The table below lists the maximum atomic spin moment and maximum gap near the Fermi level of 6 point defects in crystals that contain zinc, all calculated with PBE in Quantum ESPRESSO.

| crystal | crystal structure | defect | max. spin moment of an atom (μB) | max. gap near the Fermi level (eV) |
|---|---|---|---|---|
| ZnCoO3 | R-3 | O interstitial, cell of 41 atoms | 0.698 | 0.51 |
| ZnF2 | rutile | 12.5% Ag, +1.6% biaxial strain in the (001) plane | 0.534 | 2.21 |
| Mg2ZnO3 | P-3m1 | Mg vacancy, cell of 23 atoms | 0.268 | 2.85 |
| MgZnGe2O6 | R3 | Mg vacancy, cell of 39 atoms | 0.163 | 2.75 |
| CaZnF4 | I4_1/a | F vacancy, cell of 23 atoms | 0.105 | 3.56 |
| Li6ZnO4 | P4_2/nmc | H interstitial, cell of 45 atoms | 0.081 | 2.83 |

The F vacancy in CaZnF4 tops the list for maximum gap near the Fermi level with 3.56 eV, while the O interstitial in ZnCoO3 comes last with 0.51 eV. By and large, the larger the maximum atomic spin moment, the smaller the maximum gap near the Fermi level. The tendency has exceptions, among them the Mg vacancy in Mg2ZnO3 and the Mg vacancy in MgZnGe2O6. Although the maximum atomic spin moment of the Mg vacancy in Mg2ZnO3 is larger, at 0.268 μB against 0.163 μB, its maximum gap near the Fermi level is larger: 2.85 eV against 2.75 eV.